Computed density of states near the Fermi level, work function and surface energy of films with (100) faces

We calculate the density of states near the Fermi level, work function and surface energy of 10 films with (100) faces with PBE, using GPAW 26.7.0, and collect the results in the table below.

| crystal | crystal structure | film | DOS within 0.2 eV of the Fermi level (states/eV per atom) | work function (eV) | surface energy (J/m²) |
|---|---|---|---|---|---|
| AlCu(100) | C2/m | 12.9 Å | 0.30 | 4.428 | 0.799 |
| Cu2AuSn(100) | Ama2 | 4.4 Å | 0.45 | 4.485 | 0.770 |
| WMoSi4(100) | Cmmm | 11.4 Å | 0.46 | 4.229 | 2.225 |
| ZrPtGe2(100) | Pmn2_1 | 6.2 Å | 0.50 | 4.348 | 1.134 |
| VAl3(100) | I4/mmm | 7.5 Å | 0.61 | 4.458 | 1.884 |
| LaRhSi3(100) | I4mm | 4.3 Å | 0.67 | 4.075 | 1.206 |
| ZrGa3(100) | I4/mmm | 5.9 Å | 0.69 | 4.064 | 1.449 |
| CoWP(100) | Pnma | 11.6 Å | 0.79 | 4.941 | 2.849 |
| PtMo(100) | Pmma | 9.0 Å | 0.97 | 5.098 | 2.252 |
| TaMo(100) | Cmmm | 4.9 Å | 1.55 | 3.753 | 3.147 |

- The density of states near the Fermi level and the surface energy tend to move together: where the density of states near the Fermi level is higher, the surface energy is usually higher too.
- A comparison of LaRhSi3(100) and WMoSi4(100) runs against this tendency. LaRhSi3(100) has the higher density of states near the Fermi level of the two (0.67 states/eV per atom against 0.46 states/eV per atom), while its surface energy (1.206 J/m²) is lower than that of WMoSi4(100) (2.225 J/m²).
- Averaging over the 3 crystals that contain molybdenum, we obtain a density of states near the Fermi level of 0.99 states/eV per atom. The remaining crystals average 0.57 states/eV per atom.